We consider 17 crystals of space group Cmmm. Their densities of states near the Fermi level were computed in VASP at the r2SCAN+rVV10 level and are listed below. Before these calculations, all structures were relaxed with r2SCAN. The mean atomic mass depends only on the formula. It is therefore not an outcome of the calculations.

| crystal | DOS within 0.2 eV of the Fermi level (states/eV per atom) | mean atomic mass (u) |
|---|---|---|
| YCoIr4 | 1.250 | 152.79 |
| NbWSi4 | 0.246 | 64.85 |
| Ta2Se5 | 0.569 | 108.11 |
| TaWO4 | 0.406 | 71.46 |
| TiWSi4 | 0.344 | 57.34 |
| Al3Cu2Ir | 0.228 | 66.71 |
| HfWO4 | 0.739 | 71.05 |
| Al4CoPtRu2 | 0.349 | 70.51 |
| VWSi4 | 0.307 | 57.85 |
| Ta2S5 | 0.503 | 74.60 |
| GaMoO4 | 0.206 | 38.28 |
| Hg4TeSe3 | 0.526 | 145.86 |
| TiTaO4 | 0.424 | 48.80 |
| Ta3NbC4 | 0.312 | 85.47 |
| Al4CoCu2Pt | 0.218 | 61.13 |
| Al4CoPtRh2 | 0.267 | 70.97 |
| YScGa2N4 | 0.072 | 41.17 |

A trend is visible. Crystals with a higher density of states near the Fermi level mostly show a higher mean atomic mass. Not every pair follows this. TiTaO4 has a density of states near the Fermi level of 0.424 states/eV per atom, and Al4CoPtRh2 one of 0.267 states/eV per atom. The mean atomic mass of TiTaO4 is lower, however, at 48.80 u compared with 70.97 u. TiWSi4 and Al3Cu2Ir also run against the tendency. With 0.344 states/eV per atom, the density of states near the Fermi level of TiWSi4 is higher than the 0.228 states/eV per atom of Al3Cu2Ir. The mean atomic mass of TiWSi4, at 57.34 u, is lower than that of Al3Cu2Ir, at 66.71 u. Of all entries, YCoIr4 has the highest density of states near the Fermi level (1.250 states/eV per atom). At the other end stands YScGa2N4, with 0.072 states/eV per atom.

Calculations of this kind do not show whether all of these crystals can be made. Some of them exist only on paper.